For 12 crystals that contain titanium I calculated the density of states near the Fermi level and net spin moment per atom with PBE, using FLEUR. The results are in the table. I did not relax the structures with the method used for these numbers. They were relaxed with PBEsol first. I did not calculate the mean atomic mass. It is fixed by the formula of each crystal.

| crystal | structure | DOS within 0.2 eV of the Fermi level (states/eV per atom) | net moment per atom (μB) | mean atomic mass (u) |
|---|---|---|---|---|
| TiCo4W | F-43m | 1.586 | 0.19 | 77.9 |
| TiNiCuW | F-43m | 1.380 | 0.00 | 88.5 |
| TiCuPt | half-Heusler | 1.341 | 0.26 | 102.2 |
| TiAu | CsCl type | 1.304 | 0.41 | 122.4 |
| Ti3Ni2 | P-3m1 | 1.297 | 0.39 | 52.2 |
| Ti3Ga | Fm-3m | 1.162 | 0.37 | 53.3 |
| TiPt4Mo | F-43m | 0.923 | 0.27 | 154.0 |
| TiMnGa2 | Pmmm | 0.712 | 0.57 | 60.6 |
| TiMnGa2 | Cmmm | 0.640 | 0.55 | 60.6 |
| TiFeO3 | R-3 | 0.391 | 0.80 | 30.3 |
| TiMnRh2 | Heusler | 0.332 | 1.19 | 77.2 |
| TiCrO3 | R-3 | 0.315 | 0.42 | 29.6 |

On the whole, the density of states near the Fermi level is lower where the net spin moment per atom is larger. An exception is TiAu: its net spin moment per atom is larger than that of TiPt4Mo (0.41 μB against 0.27 μB), yet its density of states near the Fermi level is higher (1.304 states/eV per atom against 0.923 states/eV per atom).

Likewise, TiMnGa2 (Pmmm) does not follow the trend when set against TiCrO3: with 0.57 μB its net spin moment per atom is larger than the 0.42 μB of TiCrO3, and still its density of states near the Fermi level is higher (0.712 states/eV per atom vs. 0.315 states/eV per atom). The 3 crystals that contain manganese have a mean net spin moment per atom of 0.77 μB, the others one of 0.35 μB. TiMnRh2 has the largest net spin moment per atom in the table, 1.19 μB, and TiNiCuW has the smallest net spin moment per atom, 0.00 μB.